Below are 13 sheets that contain tellurium with their layer spacing, mean nearest-neighbour distance and minimum direct gap. All values are calculated: r2SCAN+D3(BJ), run in the unnamed plane-wave code.

```json
[
  {"crystal": "WTeSe", "form": "3 layers", "layer spacing (Å)": 6.814, "mean nearest-neighbour distance (Å)": 2.6002, "minimum direct gap (eV)": 0.277},
  {"crystal": "ScSbTe2Se", "form": "2 layers", "layer spacing (Å)": 10.034, "mean nearest-neighbour distance (Å)": 2.8511, "minimum direct gap (eV)": 0.533},
  {"crystal": "Sb4Te3Se2S", "form": "2 layers", "layer spacing (Å)": 10.005, "mean nearest-neighbour distance (Å)": 2.8796, "minimum direct gap (eV)": 0.580},
  {"crystal": "Bi3SbTe6", "form": "3 layers", "layer spacing (Å)": 10.439, "mean nearest-neighbour distance (Å)": 3.0555, "minimum direct gap (eV)": 0.693},
  {"crystal": "Bi2Sb4Te9", "form": "2 layers", "layer spacing (Å)": 10.439, "mean nearest-neighbour distance (Å)": 3.0349, "minimum direct gap (eV)": 0.712},
  {"crystal": "W2TeS3", "form": "2 layers", "layer spacing (Å)": 6.596, "mean nearest-neighbour distance (Å)": 2.4538, "minimum direct gap (eV)": 0.810},
  {"crystal": "As2Te2S", "form": "parallel, Te over Te", "layer spacing (Å)": 10.386, "mean nearest-neighbour distance (Å)": 2.7508, "minimum direct gap (eV)": 1.043},
  {"crystal": "Ga2TeSe", "form": "3 layers", "layer spacing (Å)": 8.279, "mean nearest-neighbour distance (Å)": 2.4961, "minimum direct gap (eV)": 1.052},
  {"crystal": "Sn3TeSe8", "form": "2 layers", "layer spacing (Å)": 6.327, "mean nearest-neighbour distance (Å)": 2.7235, "minimum direct gap (eV)": 1.078},
  {"crystal": "WMoTe4", "form": "2 layers", "layer spacing (Å)": 7.106, "mean nearest-neighbour distance (Å)": 2.7195, "minimum direct gap (eV)": 1.103},
  {"crystal": "BiSbTeSe2", "form": "parallel, Se over Se", "layer spacing (Å)": 10.884, "mean nearest-neighbour distance (Å)": 2.8955, "minimum direct gap (eV)": 1.174},
  {"crystal": "ThTe2I2", "form": "2 layers", "layer spacing (Å)": 7.312, "mean nearest-neighbour distance (Å)": 2.9929, "minimum direct gap (eV)": 1.421},
  {"crystal": "InTe", "form": "2 layers", "layer spacing (Å)": 8.972, "mean nearest-neighbour distance (Å)": 2.8135, "minimum direct gap (eV)": 1.487}
]
```

Of all entries, BiSbTeSe2 has the largest layer spacing (10.884 Å) and Sn3TeSe8 the smallest (6.327 Å). The layer spacing and the mean nearest-neighbour distance tend to rise together in this table. As2Te2S and ThTe2I2 go against this. As2Te2S has the larger layer spacing (10.386 Å against 7.312 Å), yet its mean nearest-neighbour distance is smaller: 2.7508 Å against 2.9929 Å. I see one more departure in Ga2TeSe and Sn3TeSe8. Although Ga2TeSe has the larger layer spacing at 8.279 Å (Sn3TeSe8: 6.327 Å), the mean nearest-neighbour distance of Ga2TeSe is smaller, at 2.4961 Å compared with 2.7235 Å for Sn3TeSe8. Averaged over the 5 crystals that contain antimony, the layer spacing is 10.360 Å. For the others it is 7.724 Å.